Values of surface energy, mean nearest-neighbour distance and ionisation energy in a set of films with (010) faces that contain arsenic

The table lists the surface energy, mean nearest-neighbour distance and ionisation energy of 10 films with (010) faces that contain arsenic, calculated with LDA in VASP 6.6.1.

```json
[
  {"crystal": "CeRhAs(010)", "crystal structure": "Pnma", "film": "8.6 Å", "surface energy (J/m²)": 1.5, "mean nearest-neighbour distance (Å)": 2.52, "ionisation energy (eV)": 4.008},
  {"crystal": "AlIn2Sb2As(010)", "crystal structure": "Imm2", "film": "19.8 Å", "surface energy (J/m²)": 0.5, "mean nearest-neighbour distance (Å)": 2.60, "ionisation energy (eV)": 4.771},
  {"crystal": "AlIn2SbAs2(010)", "crystal structure": "Imm2", "film": "8.6 Å", "surface energy (J/m²)": 0.7, "mean nearest-neighbour distance (Å)": 2.57, "ionisation energy (eV)": 4.871},
  {"crystal": "GaIn2AsP2(010)", "crystal structure": "Imm2", "film": "12.2 Å", "surface energy (J/m²)": 0.8, "mean nearest-neighbour distance (Å)": 2.42, "ionisation energy (eV)": 5.132},
  {"crystal": "Al2Ga2InAs5(010)", "crystal structure": "Imm2", "film": "6.1 Å", "surface energy (J/m²)": 0.8, "mean nearest-neighbour distance (Å)": 2.46, "ionisation energy (eV)": 5.229},
  {"crystal": "Al3Sb2As(010)", "crystal structure": "Imm2", "film": "6.3 Å", "surface energy (J/m²)": 0.8, "mean nearest-neighbour distance (Å)": 2.53, "ionisation energy (eV)": 5.316},
  {"crystal": "GaB2AsN2(010)", "crystal structure": "Cm", "film": "7.5 Å", "surface energy (J/m²)": 0.6, "mean nearest-neighbour distance (Å)": 1.67, "ionisation energy (eV)": 5.328},
  {"crystal": "AlIn2As2P(010)", "crystal structure": "Cm", "film": "4.1 Å", "surface energy (J/m²)": 0.6, "mean nearest-neighbour distance (Å)": 2.40, "ionisation energy (eV)": 5.546},
  {"crystal": "Al3GaSbAs3(010)", "crystal structure": "Cm", "film": "4.1 Å", "surface energy (J/m²)": 0.7, "mean nearest-neighbour distance (Å)": 2.41, "ionisation energy (eV)": 5.566},
  {"crystal": "GaAl3As4(010)", "crystal structure": "Cm", "film": "6.0 Å", "surface energy (J/m²)": 0.8, "mean nearest-neighbour distance (Å)": 2.42, "ionisation energy (eV)": 5.614}
]
```

The mean nearest-neighbour distance is usually smaller where the ionisation energy is higher. The trend does not hold for GaAl3As4(010) and GaB2AsN2(010), among others: GaAl3As4(010) has the higher ionisation energy of the two (5.614 eV against 5.328 eV) but a larger mean nearest-neighbour distance (2.42 Å against 1.67 Å). AlIn2SbAs2(010) and CeRhAs(010) likewise deviate from the trend. With 4.871 eV, the ionisation energy of AlIn2SbAs2(010) is higher than the 4.008 eV of CeRhAs(010), but the mean nearest-neighbour distance of AlIn2SbAs2(010) is larger: 2.57 Å against 2.52 Å.